Below are 8 crystals that contain tellurium. Their density of states near the Fermi level, mean nearest-neighbour distance and density were calculated with PBE+D3(BJ). The program was GPAW.

```
crystal            DOS within 0.2 eV of the Fermi level (states/eV per atom)  mean nearest-neighbour distance (Å)  density (g/cm³)
LaTe (rock salt)                                                         0.7                               3.2000              6.8
CdTe (NiAs type)                                                         0.2                               3.0164              7.3
In2Sb2Te5Se (Cm)                                                         0.3                               2.8784              6.7
ZrTeSe (P-3m1)                                                           0.3                               2.7454              6.3
RhTe2 (CdI2 type)                                                        0.5                               2.6455              8.6
NiTe2 (P6_3/mmc)                                                         0.5                               2.5771              7.8
Pt3TeSe5 (P3m1)                                                          0.3                               2.5546             10.0
ReTeS (P-3m1)                                                            0.7                               2.4996              9.7
```

As a rule, a larger mean nearest-neighbour distance goes with a lower density in this table. The tendency does not hold for LaTe and ZrTeSe. The mean nearest-neighbour distance of LaTe is 3.2000 Å, that of ZrTeSe is 2.7454 Å. The density of LaTe is 6.8 g/cm³, that of ZrTeSe is 6.3 g/cm³, so it is higher for LaTe. LaTe has the largest mean nearest-neighbour distance, with 3.2000 Å. ReTeS has the smallest, with 2.4996 Å.